Computed minimum direct gap, volume per atom and density of selected crystals of space group I4_1/amd

Listed below are the minimum direct gap, volume per atom and density of 18 crystals of space group I4_1/amd. All values were obtained from PBEsol calculations in Quantum ESPRESSO 7.5.

```
crystal  minimum direct gap (eV)  volume per atom (Å³)  density (g/cm³)
HfSnO4                      2.55                  12.9            7.734
NbBO4                       2.80                   8.8            5.255
Li3GaN2                     1.68                  11.3            2.907
LiTlO2                      1.36                  11.9            8.466
Mg2NF                       2.27                  11.0            3.086
TaBiO4                      3.30                  15.6            8.060
CaCu2O2                     1.29                  12.8            5.175
CaCr2O4                     1.45                  10.9            4.548
YPO4                        6.07                  11.9            4.282
TiSnO4                      2.72                  12.1            5.275
BaLi4P2                     1.30                  24.5            2.200
MgCrO4                      2.03                  11.2            3.458
CsReO4                      4.34                  21.2            5.010
CaWO4                       4.35                  14.9            5.351
TaBO4                       3.65                   8.8            8.004
NaBiS2                      0.91                  23.0            5.352
HfTiO4                      3.64                  12.0            6.672
BaLi4N2                     1.05                  14.6            3.137
```

The data give no indication of a systematic dependence of the minimum direct gap on the volume per atom. A mean volume per atom of 12.7 Å³ is found for the 13 crystals that contain oxygen, and one of 16.9 Å³ for the rest.